Listed below are the volume per atom, density and formation energy of 14 crystals of space group P2/m. The numbers come from calculations with PBE as the method and SIESTA as the code. The mean atomic mass is given for reference and is obtained from the formula alone.

| crystal | volume per atom (Å³) | density (g/cm³) | formation energy (eV/atom) | mean atomic mass (u) |
|---|---|---|---|---|
| NaCrTeS4 | 24.209 | 3.2 | -0.571 | 47.3 |
| NaNbCrS4 | 20.734 | 3.4 | -1.074 | 42.3 |
| ZrNbMo2 | 17.747 | 8.8 | 0.035 | 94.0 |
| Li2HfNiS4 | 17.219 | 4.6 | -1.160 | 47.4 |
| NbW2Mo | 16.500 | 14.0 | -0.064 | 139.1 |
| CoNi2RuSi8 | 13.842 | 5.0 | -0.341 | 41.8 |
| NiCu2Ag | 13.216 | 9.2 | 0.175 | 73.4 |
| Cd2FeAgO4 | 12.998 | 7.2 | -0.852 | 56.6 |
| Mg3CdF8 | 12.735 | 3.7 | -3.259 | 28.1 |
| Co2PdPbO4 | 11.960 | 8.6 | -0.853 | 61.9 |
| Co2PtPbO4 | 11.934 | 10.2 | -0.814 | 73.0 |
| Co2NiPbO4 | 11.425 | 8.1 | -0.786 | 56.0 |
| TiTa2VO8 | 11.388 | 7.2 | -2.773 | 49.1 |
| HfTiTaNbN4 | 10.817 | 10.7 | -1.566 | 69.5 |

In most pairs of crystals, the one with the higher density also has the higher mean atomic mass. Compare HfTiTaNbN4 with ZrNbMo2: although HfTiTaNbN4 has the higher density, 10.7 g/cm³ as opposed to 8.8 g/cm³, its mean atomic mass (69.5 u) is lower than that of ZrNbMo2 (94.0 u). Density is the mean atomic mass divided by the volume per atom. For ZrNbMo2 the heavier atoms are outweighed by the larger volume, 17.747 Å³ compared with 10.817 Å³ for HfTiTaNbN4, so ZrNbMo2 ends up less dense. A mean density of 3.7 g/cm³ is found for the 3 crystals that contain sulfur, compared with 8.4 g/cm³ for all others.